# Change in volume per atom, density of states near the Fermi level and distance to the site's neighbours for point defects in crystals that contain germanium

For each of 10 point defects in crystals that contain germanium, the table gives change in volume per atom, density of states near the Fermi level and distance to the site's neighbours. These are PBE results obtained with VASP 6.6.1.

| crystal | crystal structure | defect | change in volume (%) | DOS within 0.4 eV of the Fermi level (states/eV per atom) | mean distance to neighbours (Å) |
|---|---|---|---|---|---|
| Ge5C3 | Pmm2 | 16.7% P | 8.50 | 0.17 | 2.3392 |
| Ni2Ge | P6_3/mmc | 16.7% Cd | 2.84 | 0.61 | 2.6455 |
| GeSb2Te4 | R-3m | Bi-doped, cell of 28 atoms | 2.19 | 0.46 | 3.1469 |
| Ni3Pd3Si2Ge | P-6 | As-doped, cell of 27 atoms | 1.04 | 0.26 | 2.5426 |
| LiBe2GePb | P4/nmm | As-doped, cell of 30 atoms | 0.90 | 0.20 | 2.3705 |
| W3Mo2Si6Ge4 | I4mm | 25% As | 0.66 | 0.26 | 2.7621 |
| ZnGeAsP | R3m | 14.3% Al | 0.58 | 0.24 | 2.4282 |
| Hf4Co7Ge6 | Im-3m | 12.5% Zr | 0.21 | 0.50 | 2.8073 |
| Al3Pd4Ge | R3 | Si-doped, cell of 32 atoms | -0.68 | 0.22 | 2.8019 |
| SiGe2Pb | Pmm2 | Ga-doped, cell of 32 atoms | -2.19 | 0.15 | 2.4724 |

The table shows a tendency toward a higher density of states near the Fermi level in crystals with a larger distance to the site's neighbours. Compare Si-doped Al3Pd4Ge and As-doped Ni3Pd3Si2Ge: distance to the site's neighbours 2.8019 Å against 2.5426 Å, density of states near the Fermi level 0.22 states/eV per atom against 0.26 states/eV per atom. Here the larger distance to the site's neighbours comes with a density of states near the Fermi level that is lower. Compared with Ni2Ge with 16.7% Cd, Bi-doped GeSb2Te4 too has the larger distance to the site's neighbours (3.1469 Å against 2.6455 Å) but a density of states near the Fermi level that is lower (0.46 states/eV per atom against 0.61 states/eV per atom).